**Crystals of space group Imm2 and their calculated maximum atomic spin moment and density of states near the Fermi level**

These 6 crystals of space group Imm2 are listed with their maximum atomic spin moment and density of states near the Fermi level, which we calculated with LDA in FLEUR. The crystal structures were relaxed beforehand with PBE, a different method from the one used here.

\begin{tabular}{lrr}
\hline
crystal & max. spin moment of an atom (μB) & DOS within 0.2 eV of the Fermi level (states/eV per atom) \\
\hline
CeZnCu & 0.394 & 2.10 \\
YZrFe2Co2 & 1.754 & 1.14 \\
YHfFe2Co2 & 1.778 & 1.09 \\
GdZnCu & 6.937 & 0.90 \\
MnCrTe2 & 3.691 & 0.71 \\
MnCrSe2 & 3.753 & 0.67 \\
\hline
\end{tabular}

Crystals with a larger maximum atomic spin moment tend to have a lower density of states near the Fermi level, though not in every case. The trend fails for GdZnCu and MnCrTe2. GdZnCu leads in maximum atomic spin moment, 6.937 μB to 3.691 μB, and yet its density of states near the Fermi level of 0.90 states/eV per atom is higher than the 0.71 states/eV per atom of MnCrTe2.